This table reports calculated net spin moment per atom and degree of spin polarisation near the Fermi level for 7 crystals of four elements. The calculations used WC in Quantum ESPRESSO 7.5. The crystal structures had been relaxed beforehand with r2SCAN.

```
crystal,structure,net moment per atom (μB),degree of spin polarisation (%)
FeRuBi2O6,R3,0.395,43
FeRuSb2O6,R3,0.373,37
TiCrSiC3,P3m1,0.309,15
Ba2CoMoO6,Fm-3m,0.300,100
CaSc2FeO6,R-3,0.200,100
BaSc2FeO6,R-3,0.200,100
SrSc2FeO6,R-3,0.200,100
```

The mean net spin moment per atom is 0.200 μB among the 3 crystals that contain scandium and 0.344 μB among the remainder. In most cases, the net spin moment per atom is smaller where the degree of spin polarisation near the Fermi level is higher. FeRuBi2O6 and TiCrSiC3 depart from this tendency. FeRuBi2O6 has the higher degree of spin polarisation near the Fermi level (43 % against 15 %), yet its net spin moment per atom (0.395 μB) is larger than that of TiCrSiC3 (0.309 μB).